## Computed maximum shift of a host atom and outward shift of the neighbours of point defects in crystals that contain sulfur

This table covers 11 point defects in crystals that contain sulfur. Their maximum shift of a host atom and outward shift of the neighbours were obtained from calculations with SevenNet-0+D3(BJ) in SevenNet 0.13.0.

| crystal | crystal structure | defect | max. shift of a host atom (Å) | mean outward shift of neighbours (Å) |
|---|---|---|---|---|
| Sn4Se3S5 | Cm | S vacancy (site 2 of 3), cell of 23 atoms | 0.35 | 0.179 |
| Ga4SeS3 | Imm2 | Se vacancy, cell of 31 atoms | 0.24 | -0.187 |
| Al8Te4SeS3 | – | Al vacancy (site 3 of 4), sheet, cell of 31 atoms | 1.75 | -0.386 |
| Ga3InSe2S2 | P3m1 | Se vacancy (site 2 of 2), cell of 31 atoms | 0.26 | -0.256 |
| WMo3SeS7 | P3m1 | S-on-W antisite, cell of 48 atoms | 0.22 | 0.066 |
| Ga2In2SeS3 | P3m1 | Se-on-Ga antisite (site 2 of 2), cell of 32 atoms | 0.29 | 0.163 |
| TiSnSeS3 | P3m1 | Sn-on-Se antisite, cell of 24 atoms | 0.18 | 0.178 |
| WMoS4 | P-6m2 | Mo vacancy, +2% biaxial strain in the (0001) plane, cell of 23 atoms | 0.05 | -0.035 |
| Ga2NiS4 | – | Ni vacancy, sheet, cell of 27 atoms | 0.07 | 0.011 |
| LiAl5S8 | F-43m | Al vacancy (6-fold site), cell of 27 atoms | 1.02 | 0.128 |
| MoSeS | P6_3mc | Se-on-S antisite, +1.5% biaxial strain in the (0001) plane, cell of 24 atoms | 0.04 | 0.032 |

The table shows no clear relation between the maximum shift of a host atom and the outward shift of the neighbours. The S vacancy in Sn4Se3S5 shows the largest outward shift of the neighbours in the table (0.179 Å), while the Al vacancy in Al8Te4SeS3 shows the smallest outward shift of the neighbours (-0.386 Å).